Listed here are the distance to the site's neighbours and change in volume per atom of 21 point defects in crystals that contain oxygen. All values were obtained from MACE-MPA-0 calculations run in MACE 0.3.16.

| crystal | crystal structure | defect | mean distance to neighbours (Å) | change in volume (%) |
|---|---|---|---|---|
| Li2TiSiO5 | P4/nmm | Bi-doped, cell of 36 atoms | 2.092 | 5.077 |
| GeO2 | rutile | Nb-doped, cell of 24 atoms | 2.001 | 5.016 |
| Mg6ZnO7 | C2/m | Sb-doped, cell of 42 atoms | 2.293 | 4.557 |
| BeO | P4_2/mnm | Sb-doped, cell of 64 atoms | 2.156 | 4.112 |
| WO3 | P6/mmm | Sc-doped, cell of 24 atoms | 2.069 | 3.755 |
| Y2Si2O7 | P2_1/m | Se-doped, cell of 44 atoms | 2.205 | 2.784 |
| Ta2O5 | Cmmm | P-doped, cell of 28 atoms | 2.039 | 2.673 |
| SiGeN2O | Cm | 16.7% Al | 1.830 | 1.980 |
| AlCuO2 | P6_3/mmc | Ge-doped, cell of 32 atoms | 1.945 | 1.457 |
| TiZnO3 | R-3 | In-doped, cell of 40 atoms | 2.184 | 1.169 |
| YAlO3 | R-3c | 16.7% N | 1.914 | 1.054 |
| HfZn2GeO6 | R3 | V-doped, cell of 40 atoms | 1.989 | 0.838 |
| Cu2O | Pn-3m | Mn-doped, cell of 24 atoms | 1.953 | 0.695 |
| MnNi6O8 | Fm-3m | 6.25% N | 2.058 | 0.418 |
| YGaO3 | P6_3cm | Ge-doped, cell of 30 atoms | 1.917 | 0.220 |
| La2AlFeO6 | C2/m | 16.7% N | 1.971 | 0.036 |
| NaLiNb2O6 | R3 | W-doped, cell of 40 atoms | 1.915 | -0.042 |
| HfO2 | Pca2_1 | 25% Nb | 2.141 | -1.065 |
| Sr2TiNbO6 | I4/m | 25% Y | 2.787 | -1.270 |
| Mg4CoO5 | R-3m | 20% N | 2.095 | -2.288 |
| ZnSiO3 | Ibam | 25% In | 2.037 | -6.190 |

No consistent tendency linking change in volume per atom to distance to the site's neighbours can be made out from these data. The smallest distance to the site's neighbours is obtained for SiGeN2O with 16.7% Al (1.830 Å) and the largest distance to the site's neighbours for Sr2TiNbO6 with 25% Y (2.787 Å).